# Lattice parameter a and density of states near the Fermi level of crystals of the CdI2 type

Using VASP and rev-vdW-DF2, we calculated the lattice parameter a and density of states near the Fermi level of 14 crystals of the CdI2 type, and the table that follows lists them for each crystal.

| crystal | a (Å) | DOS within 0.2 eV of the Fermi level (states/eV per atom) |
|---|---|---|
| IrRu2 | 2.69 | 0.950 |
| TaO2 | 3.04 | 0.696 |
| Nb2C | 3.12 | 0.457 |
| WSe2 | 3.29 | 0.364 |
| Te2C | 3.36 | 0.635 |
| RuS2 | 3.40 | 1.331 |
| CrSe2 | 3.49 | 0.578 |
| RuSe2 | 3.56 | 1.288 |
| PdS2 | 3.59 | 0.328 |
| FeTe2 | 3.71 | 1.161 |
| ReTe2 | 3.77 | 0.668 |
| PdSe2 | 3.78 | 0.422 |
| CrBr2 | 3.79 | 1.245 |
| MnTe2 | 3.80 | 0.709 |

For this set of crystals, the density of states near the Fermi level neither rises nor falls in any recognisable way with the lattice parameter a. Grouping the crystals gives the following means for the lattice parameter a: 3.22 Å for the 3 that contain ruthenium, and 3.52 Å for the remainder.